**Calculated maximum atomic spin moment, work function, surface energy and density of states near the Fermi level of films with (110) faces**

Calculations with PBE in GPAW provided the maximum atomic spin moment, work function, surface energy and density of states near the Fermi level of 8 films with (110) faces, which are summarized in the table below.

```
crystal,crystal structure,film,max. spin moment of an atom (μB),work function (eV),surface energy (J/m²),DOS within 0.2 eV of the Fermi level (states/eV per atom)
Ti2CrN3(110),I4/mmm,6.3 Å,2.645,3.134,1.08,0.282
CoNiSi2(110),Pmm2,4.4 Å,0.000,4.915,1.25,0.776
MnGa(110),P4/mmm,15.3 Å,3.152,4.548,1.41,0.590
MnFeB8(110),P2/m,7.5 Å,0.516,4.952,1.75,0.322
MnFeNi2(110),Pmmm,8.3 Å,3.630,4.647,1.87,0.695
NiPt(110),P4/mmm,15.4 Å,0.848,5.264,2.03,1.515
Fe2CoNi(110),Pmmm,4.1 Å,2.867,4.786,2.04,1.037
FeRu(110),CsCl type,10.5 Å,2.833,4.834,2.33,1.436
```

The density of states near the Fermi level and the surface energy tend to rise together: a higher density of states near the Fermi level usually comes with a higher surface energy. An exception is found in CoNiSi2(110) and MnFeB8(110). The density of states near the Fermi level is 0.776 states/eV per atom for CoNiSi2(110) and 0.322 states/eV per atom for MnFeB8(110), so CoNiSi2(110) has the higher density of states near the Fermi level, while its surface energy, 1.25 J/m², is lower than that of MnFeB8(110), 1.75 J/m². Crystals that contain iron, of which there are 4, show a mean surface energy of 2.00 J/m², while the other crystals average 1.44 J/m².